Calculated density and lattice parameter a of crystals of space group P3m1 that contain nitrogen

The following table summarizes the density and lattice parameter a of 11 crystals of space group P3m1 that contain nitrogen, as calculated with VASP 6.6.1 at the rev-vdW-DF2 level. No calculation is involved in the mean atomic mass, which is fixed by the formula of each compound.

```
crystal	mean atomic mass (u)	density (g/cm³)	a (Å)
AuBNCl	64.3	7.3	3.17
Al2In4Sb3N3	76.7	6.1	3.32
Ga3SbN2	59.8	6.0	3.19
As4IN	73.4	5.7	3.52
In4B2P3N3	51.3	5.3	3.26
AlInBN3	32.4	5.2	3.04
AlB3Sb2N2	41.4	4.7	2.77
Ga4B2P3N3	36.3	4.5	3.10
Al4In2PN5	36.5	4.4	3.16
Al3B2AsN6	21.8	3.8	2.92
Al4B2P3N3	22.0	3.0	3.02
```

In most cases, the lattice parameter a is larger where the mean atomic mass is higher. An exception is found for AlB3Sb2N2 and AlInBN3. The mean atomic mass of AlB3Sb2N2 is higher (41.4 u against 32.4 u), yet its lattice parameter a is smaller (2.77 Å against 3.04 Å). A further exception is found for AuBNCl and In4B2P3N3. Although the mean atomic mass of AuBNCl is higher (64.3 u against 51.3 u), its lattice parameter a is smaller (3.17 Å against 3.26 Å). The mean lattice parameter a amounts to 3.04 Å for the 7 crystals that contain boron and to 3.30 Å for the others. The series Al4B2P3N3 3.02 Å, Ga4B2P3N3 3.10 Å, In4B2P3N3 3.26 Å differs by a single element taken from successive rows of one group, and the lattice parameter a rises at every step. The lattice parameter a ranges from 2.77 Å for AlB3Sb2N2 to 3.52 Å for As4IN.